# Table of minimum optical phonon frequency, electronic permittivity and effective hole mass for a set of crystals that contain silicon

Calculations with PBE in VASP have now been completed for 9 crystals that contain silicon, and the table presents the resulting minimum optical phonon frequency, electronic permittivity and effective hole mass.

| crystal | structure | min. optical phonon at Γ (cm⁻¹) | electronic relative permittivity | hole mass (mₑ) |
|---|---|---|---|---|
| SiP2O7 | P6_3/m | 94.6 | 2.607 | 1.9 |
| SiO2 | rutile | 223.0 | 3.469 | 1.3 |
| SiGeO4 | P2_1/c | 190.9 | 3.934 | 1.3 |
| SiGe3N4O2 | P1 | 147.1 | 3.935 | 1.6 |
| HfSiN2O | P2_1 | 110.0 | 3.968 | 2.9 |
| Zr2HfSiO8 | Cmm2 | −28.4 | 4.808 | 2.3 |
| Zr2HfSiO8 | I-4 | 97.8 | 4.880 | 2.2 |
| SiC7 | P-43m | 525.6 | 6.509 | 0.4 |
| Zr3Si3N8 | R3 | 100.6 | 7.073 | 2.0 |

- In general, the larger the effective hole mass, the lower the minimum optical phonon frequency, with some exceptions.
- HfSiN2O and SiP2O7 form an exception: the larger effective hole mass belongs to HfSiN2O (2.9 mₑ, compared with 1.9 mₑ), whereas its minimum optical phonon frequency (110.0 cm⁻¹) is higher than that of SiP2O7 (94.6 cm⁻¹).
- Of the crystals in the table, SiC7 has the highest minimum optical phonon frequency, at 525.6 cm⁻¹, and Zr2HfSiO8 (Cmm2) the lowest, at −28.4 cm⁻¹.

In the phonon table, negative frequencies denote imaginary modes, which indicate that the structure is not stable in this form.